## Calculated formation energy and volume per atom across crystals of space group P4/mmm that contain tungsten

We compute the formation energy and volume per atom of 9 crystals of space group P4/mmm that contain tungsten with PBE, using GPAW, and collect the results in the table. Some of these crystals exist only on paper, and calculations like these do not reveal whether every one of them can be made.

```
crystal	formation energy (eV/atom)	volume per atom (Å³)
Cs2WCl2F4	-1.7811	24.24
K2WCl2F4	-1.7693	22.00
Rb2WCl2F4	-1.7679	22.72
Na2WCl2F4	-1.7000	22.12
WSO2	-1.4104	17.32
NbAl5CuW	-0.1852	15.32
TiAl2W	-0.1403	15.83
CoWSi2	-0.0923	12.66
PdPtW6	0.0998	15.80
```

A higher formation energy tends to go with a smaller volume per atom in this set. Rb2WCl2F4 and K2WCl2F4 run against this tendency: Rb2WCl2F4 has the higher formation energy of the two (−1.7679 eV/atom against −1.7693 eV/atom), yet its volume per atom, 22.72 Å³, is larger than that of K2WCl2F4, 22.00 Å³. Stepping down the group, as in Na2WCl2F4 −1.7000 eV/atom, K2WCl2F4 −1.7693 eV/atom, Rb2WCl2F4 −1.7679 eV/atom, Cs2WCl2F4 −1.7811 eV/atom, gives no consistent change in the formation energy.